The table below lists the maximum zone-centre phonon frequency without LO shift and formation energy of 13 crystals that contain tin, calculated with PET-MAD-S 1.6 in UPET 0.3.1.

```
crystal	max. phonon at Γ, no LO shift (cm⁻¹)	formation energy (eV/atom)
ZnSnN2 (Ima2)	776.6	0.30
Si7Sn (R3)	468.0	0.25
SiSnPb2Sb4 (I-4)	177.4	0.18
Hg2GeSnBi3P (P1)	314.5	0.13
HfSi2SnC2 (P3m1)	794.7	0.11
Cu4AuSn (F-43m)	311.4	0.04
SnSb (rock salt)	28.1	0.03
ZnSn5Se6 (R3)	163.8	-0.32
Sn2TeSe (R-3m)	125.2	-0.34
Sn4TeSe2S5 (Cm)	308.0	-0.43
PtSn2 (fluorite)	137.0	-0.44
TaSnS2 (P6_3/mmc)	385.1	-0.97
Sn2NClF4 (Pmmm)	822.7	-1.33
```

Within this set, knowing the formation energy of a crystal says little about its maximum zone-centre phonon frequency without LO shift.